### Mean nearest-neighbour distance and work function calculated for films that contain nickel

Here we turn to 11 films that contain nickel, whose mean nearest-neighbour distance and work function were calculated with PBEsol. All calculations were made in Quantum ESPRESSO 7.5, and the table below sets out the results.

| crystal | crystal structure | film | mean nearest-neighbour distance (Å) | work function (eV) |
|---|---|---|---|---|
| ZrNiSi2(100) | Pmn2_1 | 9.6 Å | 2.416 | 4.11 |
| FeNi(11-20) | R-3m | 6.2 Å | 2.404 | 4.36 |
| Al3Ni(010) | C2/m | 5.6 Å | 2.520 | 4.41 |
| VNiAg(001) | – | 8 Å, Ag at the surface | 2.456 | 4.51 |
| NiPdGe2(010) | P2_1/m | 7.0 Å | 2.347 | 4.56 |
| AlNiCuAg(110) | P4mm | 8.2 Å | 2.459 | 4.60 |
| NiGe(11-20) | R-3m | 7.0 Å | 2.404 | 4.68 |
| Al2NiCu(110) | P4/mmm | 6.2 Å | 2.464 | 4.71 |
| NiPtMo(100) | Imm2 | 6.7 Å | 2.530 | 4.81 |
| MnCoNi2(110) | Pmmm | 6.1 Å | 2.410 | 4.96 |
| Ni2B(101) | I4/mcm | 4.8 Å | 2.031 | 5.07 |

The work function spans a range from 4.11 eV for ZrNiSi2(100) up to 5.07 eV for Ni2B(101). In this set of crystals, knowing the mean nearest-neighbour distance tells us little about the work function. The two show no clear connection.